Minimum direct gaps of crystals that contain mercury

Here are 10 crystals that contain mercury with their minimum direct gaps. The values come from HSE06@PBE calculations run in GPAW. The geometries used here were relaxed with rev-vdW-DF2 first. No calculation is behind the mean atomic mass. It is read off the formula.

| crystal | structure | mean atomic mass (u) | minimum direct gap (eV) |
|---|---|---|---|
| HgBr2 | P4_2/nmc | 120.1 | 2.36 |
| HgSbI2N | Amm2 | 118.0 | 2.33 |
| HgPb2I6 | P3m1 | 152.9 | 2.20 |
| HgAsI2N | Amm2 | 108.7 | 2.18 |
| HgPI2N | Amm2 | 99.9 | 2.13 |
| HgI2 | P4_2/nmc | 151.5 | 1.94 |
| HgPbS2 | R3m | 118.0 | 1.76 |
| HgPbSe2 | P3m1 | 141.4 | 1.32 |
| HgPbSeS | P3m1 | 129.7 | 1.22 |
| CdHgS2 | P-6m2 | 94.3 | 0.99 |

I don't see any clear relation between mean atomic mass and minimum direct gap in this table. Averaged over the 3 crystals that contain sulfur, the minimum direct gap is 1.32 eV. For the rest it is 2.07 eV. The largest minimum direct gap belongs to HgBr2 (2.36 eV), the smallest to CdHgS2 (0.99 eV). A similar mean atomic mass doesn't mean a similar minimum direct gap. HgBr2 has 120.1 u and HgPbS2 has 118.0 u, but their minimum direct gap comes out at 2.36 eV and 1.76 eV.